Table of density, formation energy and mean nearest-neighbour distance: crystals that contain zinc

We calculated the density, formation energy and mean nearest-neighbour distance of 6 crystals that contain zinc with MACE-MPA-0+D3(BJ), using MACE. The results are collected in the table. Mind that the mean atomic mass is not calculated here. It is fixed by the chemical formula.

```
crystal	structure	density (g/cm³)	formation energy (eV/atom)	mean atomic mass (u)	mean nearest-neighbour distance (Å)
ZnSn7O8	I4mm	6.005	-1.46	64	2.1980
ZnPbO3	C2/m	7.679	-1.23	64	2.0401
ZnGa2S4	R3m	3.975	-0.72	48	2.3141
Zn2Cd2TeSe3	Fmm2	5.521	-0.55	90	2.5403
Zn3Te2S	Cmc2_1	5.338	-0.53	81	2.4402
Zn4CdTe4S	Imm2	5.486	-0.46	92	2.5381
```

Of the crystals in the table, Zn4CdTe4S has the highest formation energy (-0.46 eV/atom) and ZnSn7O8 the lowest (-1.46 eV/atom). As a rule, the formation energy is higher where the mean nearest-neighbour distance is larger, though the rule is not strict. Compare ZnSn7O8 with ZnPbO3. The mean nearest-neighbour distance of ZnSn7O8 is larger (2.1980 Å against 2.0401 Å), while its formation energy is lower (-1.46 eV/atom against -1.23 eV/atom), contrary to the tendency. Averaged over the 3 crystals that contain tellurium, the formation energy is -0.51 eV/atom. The remaining crystals give a mean of -1.14 eV/atom.